Density and mean nearest-neighbour distance of crystals that contain sulfur

This entry lists 12 crystals that contain sulfur together with their density and mean nearest-neighbour distance, which I obtained from rVV10 calculations in VASP 6.6.1.

| crystal | structure | density (g/cm³) | mean nearest-neighbour distance (Å) |
|---|---|---|---|
| W4Te5S3 | P3m1 | 8.71 | 2.619 |
| HgS | P3_221 | 7.64 | 2.442 |
| PtS2 | P6_3mc | 7.24 | 2.431 |
| HfTeS | P3m1 | 6.92 | 2.687 |
| Ge2SeS | Pm | 4.55 | 2.585 |
| Sb2S3 | Pnma | 4.42 | 2.568 |
| MgSnS2 | P4/mmm | 3.87 | 2.810 |
| SnS2 | P4_2/nmc | 3.85 | 2.461 |
| SiSeS | P2/m | 3.74 | 2.402 |
| NiPS4 | C2/m | 3.10 | 2.107 |
| H3C3S | P2_1/c | 1.70 | 1.247 |
| H3C4S | P2_1/c | 1.53 | 1.205 |

MgSnS2 has the largest mean nearest-neighbour distance in the table, 2.810 Å, and H3C4S the smallest, 1.205 Å. Crystals with a larger mean nearest-neighbour distance mostly have a higher density as well, though not without exceptions. MgSnS2 does not fit this: its mean nearest-neighbour distance is larger than that of HgS (2.810 Å against 2.442 Å), yet its density is lower (3.87 g/cm³ against 7.64 g/cm³). HgS and SnS2 have nearly the same mean nearest-neighbour distance (2.442 Å and 2.461 Å), but clearly different values of density: 7.64 g/cm³ and 3.85 g/cm³.